# Electron affinity, minimum direct gap and ionisation energy across films with (11-20) faces

For 16 films with (11-20) faces, electron affinity, minimum direct gap and ionisation energy were calculated with HSE06@PBE using GPAW. The results are tabulated below. The crystal structures were relaxed beforehand with PBE.

| crystal | crystal structure | film | electron affinity (eV) | minimum direct gap (eV) | ionisation energy (eV) |
|---|---|---|---|---|---|
| LiTaO3(11-20) | R-3 | 10.5 Å | 2.35 | 6.0 | 8.248 |
| KNaCl2(11-20) | R-3m | 6.4 Å | 1.48 | 5.4 | 6.847 |
| MgBe3O4(11-20) | P3m1 | 4.3 Å | 1.93 | 5.3 | 7.271 |
| ZnBeO2(11-20) | P3m1 | 5.9 Å | 3.29 | 4.3 | 7.606 |
| AlN(11-20) | – | 11 Å, Al at the surface | 2.49 | 4.2 | 6.694 |
| BN(11-20) | wurtzite | 3.8 Å | 3.51 | 4.2 | 7.090 |
| LiAlO2(11-20) | R-3m | 4.2 Å | 2.47 | 4.1 | 6.595 |
| Ba2SO(11-20) | P3m1 | 9.2 Å | 1.57 | 3.1 | 4.645 |
| Zn3Se2S(11-20) | P3m1 | 6.0 Å | 3.50 | 3.1 | 6.554 |
| Cd5SeS4(11-20) | R3m | 4.2 Å | 3.69 | 2.9 | 6.591 |
| MgSiN2(11-20) | P3m1 | 4.7 Å | 3.28 | 2.8 | 6.048 |
| Al2GaInN4(11-20) | P3m1 | 4.9 Å | 4.05 | 2.1 | 6.131 |
| GaAs(11-20) | wurtzite | 8.1 Å | 3.57 | 2.0 | 5.530 |
| InAlN2(11-20) | R3m | 10.0 Å | 4.17 | 1.9 | 5.990 |
| Ga2CS(11-20) | R3m | 8.8 Å | 4.03 | 1.5 | 5.500 |
| AlGaSbAs(11-20) | R3m | 10.6 Å | 4.06 | 1.4 | 5.125 |

The electron affinity and the minimum direct gap largely run against each other: a larger electron affinity usually comes with a smaller minimum direct gap. An exception: the electron affinity of ZnBeO2(11-20) is larger than that of Ba2SO(11-20) (3.29 eV against 1.57 eV), whereas its minimum direct gap is larger (4.3 eV against 3.1 eV).